For 8 crystals that contain oxygen, the band gaps were calculated with PBE using CP2K, and the results are collected in the following table. The atomic positions and cell shapes were optimized in advance with another method, r2SCAN. Unlike the other columns, the mean atomic mass is not calculated but is fixed by the chemical formula.

```
crystal	band gap (eV)	mean atomic mass (u)
Si3Sn9O16 (C222)	1.21	50.31
Si3GeO8 (C2/m)	3.99	23.74
TaO4 (P4/mcc)	0.00	48.99
TaNbO4 (P2_1/c)	0.00	56.31
Mg2SiGeSn2O10 (Cm)	2.19	34.17
NaLaScNbO6 (C2/m)	3.10	39.58
TaNb2WO8 (Cmm2)	0.00	56.55
Hf3GeO8 (P-4m2)	1.20	61.34
```

Of the crystals listed, 3 contain tantalum. Their mean band gap is 0.00 eV, while the mean for all others is 2.34 eV. The mean atomic mass and the band gap tend to move in opposite directions: most crystals with a higher mean atomic mass have a smaller band gap. The comparison of Hf3GeO8 with TaO4 runs against this pattern. Although Hf3GeO8 has a higher mean atomic mass (61.34 u versus 48.99 u), its band gap of 1.20 eV is larger than that of TaO4 (0.00 eV). As a rule, PBE gives band gaps that are smaller than those found by measurement.